## Crystals that contain aluminium: mean nearest-neighbour distance, band gap and density

Listed below are 12 crystals that contain aluminium with their mean nearest-neighbour distance, band gap and density, as obtained from PBE+D3 calculations in CP2K. The mean atomic mass follows directly from the formula of each crystal and is not a result of the calculations.

```json
[
  {"crystal": "AlGa6Sb3As4", "structure": "R3m", "mean nearest-neighbour distance (Å)": 2.5321, "mean atomic mass (u)": 79.3, "band gap (eV)": 0.000, "density (g/cm³)": 5.1},
  {"crystal": "AlInBi2", "structure": "R3m", "mean nearest-neighbour distance (Å)": 2.8170, "mean atomic mass (u)": 139.9, "band gap (eV)": 0.000, "density (g/cm³)": 6.5},
  {"crystal": "Al5Sb4P", "structure": "R3m", "mean nearest-neighbour distance (Å)": 2.5832, "mean atomic mass (u)": 65.3, "band gap (eV)": 0.260, "density (g/cm³)": 3.9},
  {"crystal": "AlGa2InAs4", "structure": "P-4m2", "mean nearest-neighbour distance (Å)": 2.5016, "mean atomic mass (u)": 72.6, "band gap (eV)": 0.264, "density (g/cm³)": 4.9},
  {"crystal": "Al3GaSb4", "structure": "I-42m", "mean nearest-neighbour distance (Å)": 2.6860, "mean atomic mass (u)": 79.7, "band gap (eV)": 0.758, "density (g/cm³)": 4.4},
  {"crystal": "Al4SbAs3", "structure": "P-43m", "mean nearest-neighbour distance (Å)": 2.5124, "mean atomic mass (u)": 56.8, "band gap (eV)": 0.822, "density (g/cm³)": 3.8},
  {"crystal": "Al5In2As5P2", "structure": "R3m", "mean nearest-neighbour distance (Å)": 2.4558, "mean atomic mass (u)": 57.2, "band gap (eV)": 0.848, "density (g/cm³)": 4.0},
  {"crystal": "InAlN2", "structure": "P4/mmm", "mean nearest-neighbour distance (Å)": 2.2222, "mean atomic mass (u)": 42.5, "band gap (eV)": 1.096, "density (g/cm³)": 6.4},
  {"crystal": "Al4As3P", "structure": "R3m", "mean nearest-neighbour distance (Å)": 2.4307, "mean atomic mass (u)": 45.5, "band gap (eV)": 1.487, "density (g/cm³)": 3.4},
  {"crystal": "AlGa3O6", "structure": "R3", "mean nearest-neighbour distance (Å)": 1.9204, "mean atomic mass (u)": 33.2, "band gap (eV)": 2.996, "density (g/cm³)": 5.7},
  {"crystal": "Al2SiO5", "structure": "Cmcm", "mean nearest-neighbour distance (Å)": 1.7871, "mean atomic mass (u)": 20.3, "band gap (eV)": 5.627, "density (g/cm³)": 3.6},
  {"crystal": "Al2O3", "structure": "R-3c", "mean nearest-neighbour distance (Å)": 1.8661, "mean atomic mass (u)": 20.4, "band gap (eV)": 6.022, "density (g/cm³)": 3.9}
]
```

Splitting the table into the 3 crystals that contain oxygen and the rest gives a mean band gap of 4.882 eV for the first group and 0.615 eV for the second. Where the band gap is larger, the mean atomic mass is mostly lower. An exception is Al3GaSb4: its band gap is larger than that of Al5Sb4P (0.758 eV against 0.260 eV), but its mean atomic mass is higher (79.7 u against 65.3 u).

PBE+D3 usually underestimates band gaps relative to measurement.